The table below lists the mean nearest-neighbour distance, degree of spin polarisation near the Fermi level and density of 6 crystals of space group P-6m2, calculated with PBEsol in VASP. The mean atomic mass is derived from the formula alone and is included for reference.

```json
[
  {"crystal": "Ni2Pd", "mean nearest-neighbour distance (Å)": 2.5112, "degree of spin polarisation (%)": 80, "mean atomic mass (u)": 75, "density (g/cm³)": 10.29},
  {"crystal": "Al2Co3Rh3", "mean nearest-neighbour distance (Å)": 2.5579, "degree of spin polarisation (%)": 40, "mean atomic mass (u)": 67, "density (g/cm³)": 9.01},
  {"crystal": "YGaFe3Bi", "mean nearest-neighbour distance (Å)": 2.5776, "degree of spin polarisation (%)": 13, "mean atomic mass (u)": 89, "density (g/cm³)": 8.72},
  {"crystal": "Ca3TiAs2C", "mean nearest-neighbour distance (Å)": 2.5971, "degree of spin polarisation (%)": 7, "mean atomic mass (u)": 47, "density (g/cm³)": 3.51},
  {"crystal": "MnMo3P4", "mean nearest-neighbour distance (Å)": 2.3730, "degree of spin polarisation (%)": 1, "mean atomic mass (u)": 58, "density (g/cm³)": 7.17},
  {"crystal": "Mn2FeCoGe2", "mean nearest-neighbour distance (Å)": 2.3705, "degree of spin polarisation (%)": 0, "mean atomic mass (u)": 62, "density (g/cm³)": 8.76}
]
```

The highest density in the table belongs to Ni2Pd, at 10.29 g/cm³, and the lowest to Ca3TiAs2C, at 3.51 g/cm³. The mean atomic mass and the density broadly move together: crystals with a higher mean atomic mass mostly show a higher density. The tendency does not hold for YGaFe3Bi and Al2Co3Rh3. The mean atomic mass is 89 u for YGaFe3Bi and 67 u for Al2Co3Rh3, while the density is 8.72 g/cm³ and 9.01 g/cm³ respectively, so the density of YGaFe3Bi is lower. Density is the mean atomic mass divided by the volume per atom, so YGaFe3Bi can be less dense than Al2Co3Rh3 despite its heavier atoms. Each atom of YGaFe3Bi occupies 16.99 Å³, compared with 12.43 Å³ for Al2Co3Rh3.